Calculated band gaps for 9 crystals that contain aluminium (RPBE, VASP). Geometries: taken from a prior relaxation with PBEsol. The mean atomic mass needs no calculation beyond the formula.

| crystal | band gap (eV) | mean atomic mass (u) |
|---|---|---|
| AlPt3 (Cu3Au type) | 0.00 | 153 |
| AlGaBi2 (P3m1) | 0.00 | 129 |
| AlGa4SbAs4 (Cm) | 0.48 | 73 |
| GaAlAs2 (Cm) | 1.09 | 62 |
| TaAlO4 (C2/m) | 4.21 | 45 |
| TiNbAlC (P-3m1) | 0.00 | 45 |
| AlCuO2 (P6_3/mmc) | 2.00 | 31 |
| ScAlN2 (P3m1) | 3.25 | 25 |
| AlBN2 (Pmn2_1) | 4.20 | 16 |

Where the band gap is larger, the mean atomic mass tends to be lower. The trend fails for AlGa4SbAs4 and TiNbAlC. Although the band gap of AlGa4SbAs4 is larger (0.48 eV, against 0.00 eV), its mean atomic mass is higher, at 73 u against 45 u.

The same happens with TaAlO4 against ScAlN2. TaAlO4 shows the larger band gap, 4.21 eV to 3.25 eV, while its mean atomic mass of 45 u is higher than the 25 u of ScAlN2. Taking only the 3 crystals that contain gallium gives a mean band gap of 0.52 eV. All other entries give 2.28 eV.